### Calculated volume per atom and elastic constant C44 for crystals that contain palladium

Listed are 13 crystals that contain palladium with their volume per atom and elastic constant C44, as calculated with PET-OMat-S in UPET.

| crystal | structure | volume per atom (Å³) | C44 (GPa) |
|---|---|---|---|
| PdTe2 | CdI2 type | 25.4 | 27 |
| PdPt2Sn6 | P-3m1 | 23.4 | 4 |
| Au7Pd2Sn3 | P3m1 | 18.9 | 5 |
| CoPdSe2 | R-3m | 18.6 | 27 |
| Zr2NiPd | P4/mmm | 17.6 | 27 |
| TiPdSi | half-Heusler | 16.9 | 78 |
| Li2InPd | F-43m | 16.4 | 34 |
| LiPd2Sb | Heusler | 16.2 | 52 |
| In4Cu7Pd | P-3m1 | 15.4 | 5 |
| Pd4SiGe | P-6m2 | 14.9 | 45 |
| FePdPt2 | P4/mmm | 14.8 | 97 |
| Al2PdO4 | spinel | 10.7 | 128 |
| CoPdB2 | I-4m2 | 9.2 | 95 |

The highest elastic constant C44 is found for Al2PdO4 and the lowest elastic constant C44 for PdPt2Sn6, at 128 GPa and 4 GPa. In most cases, the volume per atom decreases as the elastic constant C44 increases. The trend does not hold for TiPdSi and In4Cu7Pd. With 78 GPa against 5 GPa, the elastic constant C44 of TiPdSi is higher, while its volume per atom, 16.9 Å³ against 15.4 Å³, is larger.